We calculate the electron affinity, minimum direct gap and ionisation energy of 12 films with (10-10) faces with HSE06@PBE, using GPAW, and collect the results in the table below. All crystal structures are relaxed beforehand with PBE.

| crystal | crystal structure | film | electron affinity (eV) | minimum direct gap (eV) | ionisation energy (eV) |
|---|---|---|---|---|---|
| Si5PbC6(10-10) | P31m | 4.8 Å | 5.03 | 1.254 | 5.9 |
| CdS(10-10) | wurtzite | 14.6 Å | 4.41 | 2.198 | 6.6 |
| HgSe(10-10) | P3_221 | 8.7 Å | 4.38 | 1.881 | 6.2 |
| AlInS3(10-10) | R-3 | 3.7 Å | 4.16 | 2.985 | 7.1 |
| HgTe(10-10) | P3_221 | 15.1 Å | 4.14 | 1.381 | 5.5 |
| ZnSe(10-10) | wurtzite | 14.0 Å | 3.89 | 2.474 | 6.4 |
| GaN(10-10) | wurtzite | 8.4 Å | 3.88 | 2.679 | 6.5 |
| GaAs(10-10) | wurtzite | 10.6 Å | 3.86 | 1.419 | 5.3 |
| NaS(10-10) | P-62m | 17.7 Å | 2.95 | 2.342 | 4.4 |
| BN(10-10) | wurtzite | 11.1 Å | 1.98 | 6.238 | 7.3 |
| SiC(10-10) | wurtzite | 13.4 Å, H-capped | 1.90 | 3.935 | 5.5 |
| GeC(10-10) | wurtzite | 16.9 Å, H-capped | 1.47 | 3.350 | 4.8 |

The electron affinity mostly decreases as the minimum direct gap increases: a larger minimum direct gap usually comes with a smaller electron affinity. AlInS3(10-10) departs from this trend: its minimum direct gap is larger than that of GaAs(10-10) (2.985 eV against 1.419 eV), yet its electron affinity is larger (4.16 eV against 3.86 eV). The largest electron affinity belongs to Si5PbC6(10-10), with 5.03 eV. At the other end, the electron affinity of GeC(10-10) is smallest, with 1.47 eV.